Calculated elastic constant C11, Young's modulus and Poisson's ratio across crystals of two elements

We run ABINIT 10.8.3 with PBE on 7 crystals of two elements and report their calculated elastic constant C11, Young's modulus and Poisson's ratio in the table.

```
crystal    structure  C11 (GPa)  Young's modulus (GPa)  Poisson's ratio
AlN         wurtzite        376                 300.86           0.2435
SiGe           P-6m2        154                 130.67           0.1979
Si7Sn          P-43m        133                 131.30           0.2209
YZn        CsCl type         91                  84.81           0.2680
InP      zinc blende         86                  79.15           0.2773
BaSe       rock salt         81                  53.57           0.2501
CuCl     zinc blende         57                  30.52           0.3959
```

Where the Poisson's ratio is higher, the elastic constant C11 is usually lower. An exception is AlN, whose Poisson's ratio of 0.2435 is higher than that of SiGe (0.1979), while its elastic constant C11, 376 GPa, is higher than that of SiGe, 154 GPa. Of all entries, CuCl has the highest Poisson's ratio, at 0.3959, and SiGe has the lowest, at 0.1979.